## Computed maximum gap near the Fermi level and maximum atomic spin moment of selected point defects in crystals that contain oxygen

This table gives maximum gap near the Fermi level and maximum atomic spin moment for 13 point defects in crystals that contain oxygen. None of these values are measured. They come from PBEsol calculations carried out in GPAW.

```
crystal    crystal structure                             defect  max. gap near the Fermi level (eV)  max. spin moment of an atom (μB)
GaInO3                   R3c                           12.5% Cd                                1.44                              0.07
ScIn3O6                   R3                           16.7% Cd                                1.87                              0.10
YCuO2                   R-3m                             25% Cd                                1.39                              0.12
SiO2                      C2                           12.5% Al                                5.53                              0.16
SrAl4O7                 C2/c         Pb-doped, cell of 48 atoms                                2.47                              0.19
LaSc2BiO6                 R3  Bi interstitial, cell of 31 atoms                                0.66                              0.23
ScAlO3                   R3c                           12.5% Pb                                2.05                              0.24
HfZn2GeO6                 R3       Hf vacancy, cell of 39 atoms                                2.87                              0.24
ZrHfTi2O8                 Pm   H interstitial, cell of 25 atoms                                2.97                              0.27
ZrO2                P4_2/nmc         Ag-doped, cell of 24 atoms                                2.86                              0.29
TiO2                    Pbcn       Ti vacancy, cell of 23 atoms                                2.18                              0.39
ScBO3                   R-3c         Ni-doped, cell of 40 atoms                                2.49                              1.71
MnP2O6                 P-31m         Cl-doped, cell of 27 atoms                                1.14                              4.39
```

Of all the crystals listed, SiO2 with 12.5% Al has the largest maximum gap near the Fermi level, at 5.53 eV. The smallest value belongs to the Bi interstitial in LaSc2BiO6, at 0.66 eV. Knowing the maximum atomic spin moment of a crystal in this table tells you little about its maximum gap near the Fermi level.